For 10 crystals of three elements, the table gives the formation energy and mean nearest-neighbour distance as calculated with LDA using VASP.

| crystal | structure | formation energy (eV/atom) | mean nearest-neighbour distance (Å) |
|---|---|---|---|
| CsAu4Se3 | P4/mmm | -0.0865 | 2.74 |
| IrRuO4 | I4_1md | -1.3362 | 1.93 |
| Al4CoNi | R-3m | -0.4186 | 2.40 |
| CsTlI3 | cubic perovskite | -1.1457 | 3.25 |
| Nb6AuIr | Pm-3 | -0.2691 | 2.61 |
| ScAlN2 | Fd-3m | -1.8978 | 2.09 |
| CoSb6Te2 | P-62m | 0.1316 | 2.87 |
| Pd5PtGe3 | Amm2 | -0.5437 | 2.50 |
| SnSiO4 | Ima2 | -2.2675 | 1.71 |
| ScTi6Mo | P-6m2 | 0.0886 | 2.81 |

CoSb6Te2 has the highest formation energy in the table (0.1316 eV/atom). The lowest belongs to SnSiO4 (-2.2675 eV/atom). A larger mean nearest-neighbour distance mostly goes with a higher formation energy. One exception is CsTlI3. It has a larger mean nearest-neighbour distance than CsAu4Se3, 3.25 Å against 2.74 Å, but a lower formation energy, -1.1457 eV/atom against -0.0865 eV/atom.